Calculated defect formation energy, outward shift of the neighbours, density of states near the Fermi level and maximum shift of a host atom for tantalum vacancies

We used the unnamed code with PBEsol to calculate the defect formation energy, outward shift of the neighbours, density of states near the Fermi level and maximum shift of a host atom of 7 tantalum vacancies. The table shows what came out.

```
crystal	crystal structure	defect	defect formation energy (eV)	mean outward shift of neighbours (Å)	DOS within 0.4 eV of the Fermi level (states/eV per atom)	max. shift of a host atom (Å)
Ta2SiGe	Pmm2	Ta vacancy (next to 4 Ge, 2 Si and 6 Ta), cell of 31 atoms	2.33	-0.08	0.49	0.181
TiTa2NbCo8	P3m1	Ta vacancy (next to 12 Co, 3 Nb and 1 Ti), cell of 35 atoms	2.60	-0.04	1.37	0.326
TaNbAsP	Imm2	Ta vacancy, cell of 35 atoms	4.19	-0.04	0.41	0.118
Ta3B4	Immm	Ta vacancy (7-fold site), cell of 34 atoms	1.50	-0.03	0.21	0.077
Ta2V3Mn	R-3m	Ta vacancy, cell of 23 atoms	5.99	-0.01	0.91	0.074
TiTaNb2C4	P2/m	Ta vacancy, cell of 31 atoms	5.91	0.04	0.29	0.076
BaTa3O6	R3m	Ta vacancy, cell of 29 atoms	0.10	0.30	0.32	0.586
```

Crystals with a larger maximum shift of a host atom mostly have a lower defect formation energy. This does not hold for the Ta vacancy in TiTa2NbCo8 and the Ta vacancy in Ta3B4, though: the maximum shift of a host atom of the Ta vacancy in TiTa2NbCo8 is larger (0.326 Å compared with 0.077 Å), yet its defect formation energy is higher than that of the Ta vacancy in Ta3B4 (2.60 eV compared with 1.50 eV). If we only looked at the maximum shift of a host atom, the Ta vacancy in Ta3B4 and the Ta vacancy in TiTaNb2C4 would seem alike (0.077 Å and 0.076 Å), but the defect formation energy separates them clearly (1.50 eV against 5.91 eV). Every defect is neutral, and the energies count atoms as coming from or going to the pure elements.